Here we have 17 crystals that contain iron, and for each one the table lists the minimum optical phonon frequency, elastic constant C33, elastic constant C44 and elastic constant C13, all calculated with PET-OMat-S in UPET.

| crystal | structure | min. optical phonon at Γ (cm⁻¹) | C33 (GPa) | C44 (GPa) | C13 (GPa) |
|---|---|---|---|---|---|
| FeNi3Pd3Pt | P-4m2 | 98.26 | 234.2 | 89 | 147.0 |
| Fe4Ni3Pt | P4/mmm | 113.44 | 288.4 | 120 | 139.0 |
| FeCoNi6 | P4/mmm | 151.07 | 249.6 | 130 | 136.3 |
| MnFe2Ni7Pd2 | P4mm | 101.72 | 228.1 | 121 | 132.0 |
| ScAl2FeO6 | P-3m1 | 120.32 | 306.8 | 126 | 127.0 |
| Fe3Co3Pt2 | P-4m2 | 89.19 | 216.0 | 106 | 124.5 |
| TiFePdSi2 | I-4m2 | 117.41 | 293.2 | 53 | 119.9 |
| FeCu3Si4 | R3 | 87.49 | 178.9 | 35 | 111.1 |
| Fe7CoNi5Pt | P4mm | 44.69 | 215.0 | 128 | 100.7 |
| MnFe2Ni9 | P-3m1 | 122.97 | 358.5 | 81 | 88.7 |
| Sc2FeBiO6 | R3 | 122.83 | 184.3 | 62 | 88.6 |
| Fe2Co3Ni3 | R-3m | 97.38 | 373.6 | 20 | 86.3 |
| FeCoSi4 | R-3m | 100.09 | 241.1 | 53 | 77.5 |
| Zn4CdFeAu2 | R-3m | 37.16 | 114.1 | 10 | 66.8 |
| SrLuFe2O5 | P4/mmm | −34.68 | 136.6 | 48 | 63.9 |
| SrLaFe2O5 | P4/mmm | 30.94 | 154.5 | 40 | 62.2 |
| CrIn2FeCu4 | R-3m | 57.00 | 201.9 | 20 | 62.0 |

- Nothing in the table has a minimum optical phonon frequency above that of FeCoNi6, 151.07 cm⁻¹, or below that of SrLuFe2O5, −34.68 cm⁻¹.
- On the whole, minimum optical phonon frequency and elastic constant C33 go up together, in the sense that crystals whose minimum optical phonon frequency is higher mostly have a higher elastic constant C33.
- Take Sc2FeBiO6 and Fe2Co3Ni3, though. The minimum optical phonon frequency of Sc2FeBiO6 is higher, 122.83 cm⁻¹ to 97.38 cm⁻¹, but its elastic constant C33, at 184.3 GPa, is lower than the 373.6 GPa of Fe2Co3Ni3.
- In minimum optical phonon frequency, MnFe2Ni9 and Sc2FeBiO6 are almost level, 122.97 cm⁻¹ against 122.83 cm⁻¹. In elastic constant C33 they are clearly apart, 358.5 GPa against 184.3 GPa.

So look at the table of phonon frequencies here. Whenever you see a negative number, read it as an imaginary frequency. That tells us the structure isn't stable in this form.